### Table of substitution energy and change in volume per atom for aluminium-doped crystals

This table covers substitution energy and change in volume per atom for 9 aluminium-doped crystals. The numbers come from calculations. They were run in GPAW 26.7.0 with PBEsol.

```
crystal  crystal structure                                                             defect  substitution energy (eV)  change in volume (%)
NbSiC2              P6_3mc                                         Al-doped, cell of 32 atoms                     −0.05                 0.833
Rh2Bi         antifluorite                                         Al-doped, cell of 24 atoms                     −0.94                −2.465
SiGe3C                 R3m                                         Al-doped, cell of 40 atoms                      0.38                 0.076
CoSi2             fluorite                                         Al-doped, cell of 24 atoms                      0.35                 0.986
Ga2Pt         antifluorite                                         Al-doped, cell of 24 atoms                     −0.41                −0.115
SiGe                  Imm2                                         Al-doped, cell of 30 atoms                      0.65                 0.833
SiGe7                 Cmm2  Al-doped, −1% biaxial strain in the (110) plane, cell of 32 atoms                      0.31                 0.248
Si3Sn                P-4m2                                         Al-doped, cell of 32 atoms                      0.20                −1.057
SiGeSn2               P3m1                                         Al-doped, cell of 32 atoms                      0.28                −0.024
```

Among these crystals, Al-doped CoSi2 has the largest change in volume per atom. Al-doped Rh2Bi has the smallest one. Compare the change in volume per atom with the substitution energy. Crystals with a larger change in volume per atom mostly have a higher substitution energy too. This is a tendency, not a rule. An exception is Al-doped NbSiC2 compared with Al-doped SiGe3C. Its change in volume per atom is larger: 0.833 % versus 0.076 %. Its substitution energy is lower: −0.05 eV versus 0.38 eV.

The defects are neutral. Their energies refer to atoms exchanged with the pure elements.